Calculated layer spacing and minimum direct gap of sheets that contain selenium

I calculated layer spacing and minimum direct gap for 15 sheets that contain selenium with rev-vdW-DF2, using VASP. The results are collected in the table below.

```
crystal                               form  layer spacing (Å)  minimum direct gap (eV)
Bi2Te2Se              parallel, Te over Bi             10.427                     0.65
Bi2Sb2Te5Se                       3 layers             10.130                     0.27
BiSb3Te2Se4                       2 layers              9.787                     0.52
AlInTeSe                          2 layers              8.616                     0.47
Ga2TeSe      turned 180°, Se over a hollow              8.162                     0.85
ZnSnSeS                           2 layers              7.960                     1.46
SnAsSe3                           2 layers              6.851                     0.58
WTeSe                  parallel, Se over W              6.797                     0.90
W3TeSe2S3                         2 layers              6.571                     0.72
W4Se7S                            2 layers              6.528                     1.36
WMoSe4                            2 layers              6.525                     1.34
ZrSe2                             3 layers              6.150                     1.03
PdSeO3                            2 layers              6.149                     1.25
Sb4Se3S3                          2 layers              5.789                     0.98
GeSe                  parallel, Ge over Ge              4.606                     1.67
```

Sorting by minimum direct gap shows a tendency: the crystals with a larger minimum direct gap mostly have a smaller layer spacing. ZnSnSeS and Sb4Se3S3 are an exception. ZnSnSeS has the larger minimum direct gap (1.46 eV against 0.98 eV). Yet its layer spacing is larger, at 7.960 Å against 5.789 Å. The largest value of layer spacing in this set, 10.427 Å, is that of Bi2Te2Se. The smallest, 4.606 Å, is that of GeSe.